# Formation energy, minimum direct gap and effective electron mass of crystals that contain gold

The table below lists formation energy, minimum direct gap and effective electron mass for 7 crystals that contain gold, all calculated with LDA in GPAW 26.7.0.

| crystal | structure | formation energy (eV/atom) | minimum direct gap (eV) | electron mass (mₑ) |
|---|---|---|---|---|
| Li5AuCl6 | C2/m | -1.6639 | 3.0 | 0.9 |
| KAuCl4 | I4/mcm | -1.0593 | 1.4 | 0.7 |
| AlAuO2 | R-3m | -2.1576 | 1.8 | 0.6 |
| Au4BrN | P-43m | 0.5803 | 1.0 | 0.5 |
| AuCSN | P6_3mc | 0.4350 | 0.9 | 0.5 |
| In2Au2Se3S | C2 | -0.2975 | 0.7 | 0.3 |
| TaAu3S4 | P-43m | -0.4055 | 1.0 | 0.2 |

Li5AuCl6 comes out with the largest effective electron mass, 0.9 mₑ. The smallest effective electron mass belongs to TaAu3S4, at 0.2 mₑ. Roughly speaking, minimum direct gap follows effective electron mass: a larger effective electron mass mostly goes with a larger minimum direct gap.

AuCSN and TaAu3S4 don't fit this. The effective electron mass of AuCSN is larger (0.5 mₑ vs. 0.2 mₑ), but its minimum direct gap of 0.9 eV is smaller than the 1.0 eV of TaAu3S4. Mean effective electron mass: 0.3 mₑ for the 3 crystals that contain sulfur, 0.7 mₑ for all others.